### The minimum direct gaps of crystals that contain tellurium

I used GPAW 26.7.0 with PBE to calculate the minimum direct gaps for 14 crystals that contain tellurium. The table gives the values I obtained. All structures were taken from an earlier relaxation with PBEsol. Unlike the other columns, the mean atomic mass comes from the formula and not from the calculations.

```
crystal,structure,minimum direct gap (eV),mean atomic mass (u)
GeTe2O6,P2_1/c,3.7,47
Li2Te,antifluorite,3.3,47
MgZnTe2,Cm,1.6,86
Na2TeH2O,Pm,1.6,32
ZnBe2Cd3Te6,P1,1.4,99
Mg2ZnCdTe4,Pm,1.3,92
NaAlTe2,I4/mcm,1.3,76
In2TeS,Pmn2_1,1.1,97
MgCd2Te3,P3m1,1.1,105
Pt4TeS7,R3m,0.9,94
Zr3TeSe3S2,R3,0.8,78
ZnTe,P6_422,0.6,96
MgHgTeSe,R3m,0.4,108
Te4Se5,P1,0.2,101
```

As far as I can see, the minimum direct gap tends to be smaller where the mean atomic mass is higher, with some exceptions. I noticed at least one case that does not fit. With 99 u, the mean atomic mass of ZnBe2Cd3Te6 is higher than the 78 u of Zr3TeSe3S2, but the minimum direct gap of ZnBe2Cd3Te6 is larger, at 1.4 eV against 0.8 eV.